### Crystals that contain aluminium, calculated formation energy, volume per atom and density

Each row gives formation energy, volume per atom and density for one of 8 crystals that contain aluminium. The numbers were calculated with SevenNet-0, using SevenNet.

| crystal | structure | formation energy (eV/atom) | volume per atom (Å³) | density (g/cm³) |
|---|---|---|---|---|
| Al5GaN6 | P3m1 | -1.2879 | 10.82 | 3.69 |
| Al2Ga3InAs4N2 | Cm | -0.2489 | 19.54 | 5.00 |
| AlGaTlSb3 | Imm2 | -0.0714 | 33.12 | 5.57 |
| La2YAl3O9 | P-3m1 | -3.2992 | 10.81 | 6.06 |
| Al4Ni3Ag | P4/mmm | -0.4955 | 13.11 | 6.20 |
| Al4NiAg3 | R-3m | -0.1194 | 15.79 | 6.45 |
| TiTaAl2 | Pmmm | -0.3718 | 16.46 | 7.13 |
| AlCo3 | P-3m1 | -0.0954 | 11.76 | 7.19 |

- The volume per atom ranges from 10.81 Å³ for La2YAl3O9 to 33.12 Å³ for AlGaTlSb3.
- The volume per atom tends to follow the formation energy. Higher values of one mostly come with higher values of the other.
- An example against the trend: AlCo3 has a formation energy of -0.0954 eV/atom, TiTaAl2 one of -0.3718 eV/atom. The volume per atom of AlCo3 is 11.76 Å³, which is smaller than 16.46 Å³ for TiTaAl2.
- 3 crystals in the table contain gallium. Their mean volume per atom is 21.16 Å³, compared with 13.59 Å³ for the remaining ones.